The following volume per atom, density and formation energy values were obtained from Quantum ESPRESSO 7.5 calculations with PBEsol. The set comprised 17 crystals of space group I-4m2. The mean atomic mass column was taken from the formula, not from the calculations.

| crystal | volume per atom (Å³) | density (g/cm³) | mean atomic mass (u) | formation energy (eV/atom) |
|---|---|---|---|---|
| Si5GeC4 | 11.9 | 3.64 | 26.1 | -0.01 |
| ScNbSi2O8 | 10.4 | 4.30 | 26.8 | -3.00 |
| LaNbSi2O8 | 11.8 | 4.87 | 34.7 | -2.88 |
| HfSi2GeO8 | 10.1 | 5.94 | 36.3 | -2.59 |
| NbInGe2O8 | 11.4 | 5.83 | 40.1 | -1.92 |
| Ga3PN2 | 13.9 | 5.33 | 44.7 | -0.36 |
| YInMoSiS8 | 23.6 | 3.43 | 48.7 | -0.67 |
| Ga2CuPS2 | 18.9 | 4.37 | 49.7 | -0.53 |
| LiLaTa2O7 | 13.4 | 6.98 | 56.3 | -3.00 |
| AlGa4As4N | 20.0 | 5.14 | 62.0 | -0.22 |
| TaVBi2O8 | 14.9 | 7.21 | 64.8 | -2.08 |
| Mg5Te3Se2 | 30.3 | 3.63 | 66.2 | -0.96 |
| BaCu4PbO4 | 15.4 | 7.15 | 66.3 | -1.00 |
| Zr2Hf2CN2 | 13.6 | 10.12 | 82.8 | -1.39 |
| AlIn2Sb2N | 25.3 | 5.63 | 85.7 | 0.16 |
| In3SbP2 | 28.2 | 5.19 | 88.0 | -0.12 |
| Be2Hg3Se4S | 22.8 | 7.04 | 96.8 | -0.39 |

Mg5Te3Se2 came out with the largest volume per atom, 30.3 Å³. At the other end, HfSi2GeO8 gave 10.1 Å³. Crystals with a higher mean atomic mass generally had a larger volume per atom as well. The trend did not hold for Zr2Hf2CN2 compared with YInMoSiS8. Although Zr2Hf2CN2 had the higher mean atomic mass (82.8 u versus 48.7 u), its volume per atom (13.6 Å³) was smaller than that of YInMoSiS8 (23.6 Å³). The tendency likewise did not hold for Be2Hg3Se4S and Mg5Te3Se2. The mean atomic mass of Be2Hg3Se4S was higher at 96.8 u, compared with 66.2 u for Mg5Te3Se2, while its volume per atom was smaller, at 22.8 Å³ compared with 30.3 Å³.